# Table of Young's modulus and volume per atom for crystals of space group Pm that contain selenium

Values of Young's modulus and volume per atom are given for 10 crystals of space group Pm that contain selenium. They were obtained from PET-OMat-S calculations run in UPET. The mean atomic mass is fixed by the formula and does not depend on the calculations.

| crystal | Young's modulus (GPa) | volume per atom (Å³) | mean atomic mass (u) |
|---|---|---|---|
| Fe2Te3Se | 170.2 | 20.1 | 96 |
| PdPt7Se8 | 88.6 | 20.4 | 131 |
| Zn4TeSe2S | 66.0 | 24.2 | 72 |
| Zn3Cd3Te2Se2S2 | 52.9 | 27.3 | 84 |
| Mg2ZnCdSe4 | 48.7 | 26.8 | 68 |
| MgZn3Cd4Te5Se3 | 44.5 | 30.9 | 97 |
| ZnHg5Se5S | 42.0 | 28.8 | 125 |
| Al4TeSeS2 | 39.1 | 27.0 | 47 |
| Hg2Pb2Se3S | 33.2 | 30.2 | 136 |
| Sb2Te2Se | 18.7 | 33.6 | 116 |

The table shows a broad inverse relation between Young's modulus and volume per atom: a higher Young's modulus usually accompanies a smaller volume per atom. An exception is MgZn3Cd4Te5Se3: its Young's modulus is higher than that of Al4TeSeS2 (44.5 GPa against 39.1 GPa), yet its volume per atom is larger (30.9 Å³ against 27.0 Å³).